**Ionisation energy, band gap and surface energy in films that contain germanium**

Quantum ESPRESSO 7.5 calculations with PBE provided the ionisation energy, band gap and surface energy of the 9 films that contain germanium in the table.

```
crystal            crystal structure    film  ionisation energy (eV)  band gap (eV)  surface energy (J/m²)
GeSn3C2(11-20)                  P3m1   3.8 Å                    4.75            0.6                   0.59
Zn3Si2GeN6(10-10)               P31m   4.7 Å                    5.62            1.0                   1.30
TiGeO4(100)                     Cmmm  16.2 Å                    7.50            1.2                   0.52
GeO2(001)                       Pa-3   4.8 Å                    7.50            1.2                   0.95
GeSnSe2(110)                  Cmc2_1   4.2 Å                    5.40            1.2                   0.13
Ge2SiN4(010)                  P2_1/m   6.1 Å                    6.16            1.3                   2.05
In2Ge2O7(110)                   C2/m  10.6 Å                    7.39            1.5                   0.75
SiGeO4(001)                     P2_1  21.4 Å                    8.06            2.6                   1.41
HfGeO4(001)                   I4_1/a  10.6 Å                    7.55            3.5                   0.91
```

The band gap is largest for HfGeO4(001), at 3.5 eV, and smallest for GeSn3C2(11-20), at 0.6 eV. Where the band gap is larger, the ionisation energy is mostly higher too. Ge2SiN4(010) and TiGeO4(100) are one exception. Ge2SiN4(010) has the larger band gap of the two, 1.3 eV compared with 1.2 eV, while its ionisation energy, 6.16 eV, is lower than that of TiGeO4(100), 7.50 eV.